### Crystals that contain iron: calculated maximum atomic spin moment and density of states near the Fermi level

For 10 crystals that contain iron, the maximum atomic spin moment and density of states near the Fermi level were calculated with PBE in FLEUR. The values are collected in the following table. Structural relaxation preceded these calculations and was performed with PBEsol.

| crystal | structure | max. spin moment of an atom (μB) | DOS within 0.2 eV of the Fermi level (states/eV per atom) |
|---|---|---|---|
| FeCo2NiB2 | Fmm2 | 1.9 | 1.002 |
| Sr2FeCuO6 | Fm-3m | 2.4 | 0.428 |
| FeMo2 | CdI2 type | 2.4 | 0.717 |
| FeCo | P3m1 | 2.3 | 1.284 |
| Fe4Ni5Pt | P2/m | 2.7 | 0.746 |
| FeB | Cmcm | 1.3 | 0.783 |
| FeCo2 | C2/m | 2.5 | 0.883 |
| FeNiPdPt | Pmmm | 3.2 | 0.828 |
| FeCu | P4/mmm | 2.5 | 0.642 |
| Fe3RuPb4 | R3 | 2.5 | 0.614 |

Among these crystals, FeNiPdPt has the largest maximum atomic spin moment, at 3.2 μB, and FeB the smallest, at 1.3 μB. The maximum atomic spin moment and the density of states near the Fermi level show no clear relation in this table.